Bulk modulus, effective hole mass and shear modulus of crystals that contain chlorine

For 8 crystals that contain chlorine I calculated the bulk modulus, effective hole mass and shear modulus with LDA, running the calculations in CP2K. The table lists the results.

| crystal | structure | bulk modulus (GPa) | hole mass (mₑ) | shear modulus (GPa) |
|---|---|---|---|---|
| In3Br2Cl | P-6m2 | 20.43 | 0.20 | 4 |
| Bi2PICl2 | Pmn2_1 | 23.87 | 0.84 | 10 |
| InCl | Cmcm | 27.72 | 0.26 | 10 |
| ZrPCl | P3m1 | 36.08 | 1.08 | 23 |
| CsRbAgSbCl6 | F-43m | 37.59 | 0.31 | 13 |
| Ca3SbCl3 | Pm-3m | 39.15 | 0.31 | 25 |
| TiAsCl | P3m1 | 39.48 | 1.56 | 26 |
| BiClO | P4/nmm | 74.36 | 1.05 | 35 |

On the whole, a larger effective hole mass goes with a higher shear modulus in this table. Compare Bi2PICl2 with CsRbAgSbCl6. With 0.84 mₑ against 0.31 mₑ, Bi2PICl2 has a larger effective hole mass, yet its shear modulus of 10 GPa is lower than the 13 GPa of CsRbAgSbCl6. The effective hole mass ranges from 0.20 mₑ for In3Br2Cl up to 1.56 mₑ for TiAsCl.